The following table gathers 9 crystals of four elements, together with their density, Poisson's ratio, bulk modulus and Young's modulus as calculated at the PET-MAD-S 1.6 level in UPET.

```
crystal       structure  density (g/cm³)  Poisson's ratio  bulk modulus (GPa)  Young's modulus (GPa)
CsReN2F2           C2/c              5.5             0.33                  29                     31
Mg2Hg2TeSe3          Cm              5.7             0.35                  43                     40
Na3Li3Br2Cl4       C2/m              2.6             0.26                  28                     40
CdHgSeS            P3m1              6.4             0.37                  52                     40
NaScNCl             R3m              3.1             0.21                  68                    117
NbWPC              Pmma             10.0             0.34                 221                    215
Hf6Al2CN           C2/m             11.3             0.22                 130                    222
Hf2V2Si3Ge           Pm              8.3             0.25                 152                    224
Zr2Hf2CN2            P2              9.9             0.20                 183                    331
```

As for the density, the two ends of the range are marked by Hf6Al2CN with 11.3 g/cm³ and by Na3Li3Br2Cl4 with 2.6 g/cm³. On the whole, the density rises along with the bulk modulus: where the bulk modulus is higher, the density is usually higher too. Not every pair follows the trend. Compare NaScNCl and Mg2Hg2TeSe3: the bulk modulus is 68 GPa for NaScNCl and 43 GPa for Mg2Hg2TeSe3, while the density is 3.1 g/cm³ and 5.7 g/cm³, so here the density is lower for the crystal whose bulk modulus is higher. Another counterexample is found in Zr2Hf2CN2 and Hf6Al2CN, since Zr2Hf2CN2 has the higher bulk modulus of the two (183 GPa, compared with 130 GPa for Hf6Al2CN) and yet its density, 9.9 g/cm³, is lower than the 11.3 g/cm³ of Hf6Al2CN. Averaged over the 3 crystals that contain carbon, the density comes to 10.4 g/cm³, compared with 5.3 g/cm³ for the rest of the table.